## Calculated band gaps of crystals of space group I-4

Below are 17 crystals of space group I-4. Their band gaps were computed at the r2SCAN level with VASP 6.6.1. Before these calculations, all structures had been relaxed with PBE. The mean atomic masses require no calculation. They are taken from the formulas.

```
crystal     band gap (eV)  mean atomic mass (u)
HfAg2PbSe4            1.7                 114.7
In2CuAgSe4            0.0                  89.6
Cu2ZnSnSe4            0.0                  78.4
Hf5SiN8               2.1                  73.8
AgGe2BiP4             0.0                  73.3
SrZrHfPbO6            3.9                  66.1
SrZrTiPbO6            2.9                  53.0
SnO2                  2.8                  50.2
ScZr2TaO8             4.1                  44.7
SrCaZrTiO6            3.2                  36.3
Zr2SiGeO8             4.5                  34.3
Al5AsP4               1.9                  33.4
Mg2SiSnN4             2.5                  31.4
LiCdPO4               3.7                  30.6
YMg4NbO8              3.6                  29.1
Mg4ScNbO8             4.0                  25.9
Si5GeN8               4.1                  23.2
```

A tendency appears when we sort by the mean atomic mass. As the mean atomic mass becomes higher, the band gap mostly becomes smaller. An exception to the trend: SrZrHfPbO6 has a higher mean atomic mass than Al5AsP4 (66.1 u against 33.4 u), but a larger band gap (3.9 eV against 1.9 eV). Likewise, ScZr2TaO8 does not follow the tendency when set beside YMg4NbO8. Its mean atomic mass of 44.7 u is higher than the 29.1 u of YMg4NbO8. Its band gap of 4.1 eV is nevertheless larger than the 3.6 eV of YMg4NbO8.

The calculations describe the crystals, but not whether they can be made. Some of these crystals have never existed outside of calculations.